### Calculated elastic constant C33 and entropy at 298 K of crystals of two elements

Below are 13 crystals of two elements with their elastic constant C33 and entropy at 298 K. Every value comes from a PBEsol calculation in VASP 6.6.1.

```
crystal  structure  C33 (GPa)  entropy at 298 K (J/(K·mol of atoms))
GeO2        rutile     533.31                                   14.3
TaN        WC type     858.60                                   16.9
GaF3          R-3c     132.64                                   21.7
TaSi2       I4/mmm     434.12                                   24.3
NiS      NiAs type     243.77                                   31.1
IrRu         P-3m1     710.22                                   31.2
Al3Ag       P4/mmm     167.34                                   31.7
TiGa3       I4/mmm     213.33                                   32.3
CaGe2    CdI2 type      66.80                                   36.1
ZrAg        P4/nmm     163.23                                   37.9
CoBi     NiAs type     199.62                                   39.1
MgTe      wurtzite      56.17                                   39.2
LaI3        P6_3/m      42.73                                   49.3
```

Of all entries, LaI3 shows the highest entropy at 298 K and GeO2 the lowest entropy at 298 K. Crystals with a higher entropy at 298 K mostly have a lower elastic constant C33.

Compare TiGa3 with GaF3: a higher entropy at 298 K for TiGa3 (32.3 J/(K·mol of atoms) against 21.7 J/(K·mol of atoms)) comes with a higher elastic constant C33 (213.33 GPa against 132.64 GPa). For NiS and IrRu, the entropies at 298 K almost match at 31.1 J/(K·mol of atoms) and 31.2 J/(K·mol of atoms), yet the elastic constants C33 are clearly apart, 243.77 GPa against 710.22 GPa.